Calculations with SevenNet-l3i5, carried out in SevenNet, gave the transverse speed of sound and mean nearest-neighbour distance of 16 crystals that contain gadolinium shown in the table.

\begin{tabular}{lrrr}
\hline
crystal & structure & transverse speed of sound (km/s) & mean nearest-neighbour distance (Å) \\
\hline
Gd4LuSc3O12 & P-1 & 3.16 & 2.15 \\
GdAlGa2O6 & Cm & 3.02 & 1.89 \\
KGdRu2O6 & P4/mmm & 2.99 & 2.12 \\
GdGa3O6 & R3 & 2.92 & 1.99 \\
Gd4Lu3ScO12 & P-1 & 2.86 & 2.19 \\
GdGa2InO6 & Cm & 2.73 & 1.97 \\
Gd8SeS3O8 & P-3m1 & 2.64 & 2.43 \\
Gd8Se3SO8 & P-3m1 & 2.55 & 2.45 \\
Gd2PSe & R-3m & 2.39 & 2.87 \\
GdNbS4 & C2/c & 2.34 & 2.45 \\
Gd2SeO & R-3m & 2.27 & 2.62 \\
Gd2SeS & R-3m & 2.03 & 2.83 \\
GdY2Fe9 & R3m & 1.99 & 2.60 \\
GdYTe2 & P-6m2 & 1.89 & 3.13 \\
GdNbSe4 & C2/c & 1.72 & 2.59 \\
Gd2TeSe & R-3m & 1.67 & 2.97 \\
\hline
\end{tabular}

The transverse speed of sound tended to be lower where the mean nearest-neighbour distance was larger, with some exceptions. Compared with GdNbSe4, Gd2PSe had a larger mean nearest-neighbour distance (2.87 Å against 2.59 Å) but a higher transverse speed of sound (2.39 km/s against 1.72 km/s), contrary to the trend. These calculations did not establish whether every crystal listed can be synthesised. Some are known only as hypothetical structures.